# Calculated values of degrees of spin polarisation near the Fermi level for crystals that contain vanadium

The following table reports calculated degrees of spin polarisation near the Fermi level for 7 crystals that contain vanadium, obtained with r2SCAN in Quantum ESPRESSO. Prior to these calculations, the crystal structures were relaxed with PBEsol. Unlike the other columns, the mean atomic mass does not result from the calculations and is obtained from the formula alone.

| crystal | structure | degree of spin polarisation (%) | mean atomic mass (u) |
|---|---|---|---|
| VSiC2 | P3m1 | 91.0 | 25.8 |
| Ba2TaVO6 | P4/mmm | 87.9 | 60.3 |
| Ba2NbVO6 | P4/mmm | 84.8 | 51.5 |
| VMo2S4 | C2/m | 27.6 | 53.0 |
| TiVCN | P3m1 | 24.3 | 31.2 |
| VFeC | P3m1 | 21.6 | 39.6 |
| TiVN2 | P-3m1 | 13.7 | 31.7 |

Within this set, the mean atomic mass and the degree of spin polarisation near the Fermi level show no clear relation to each other.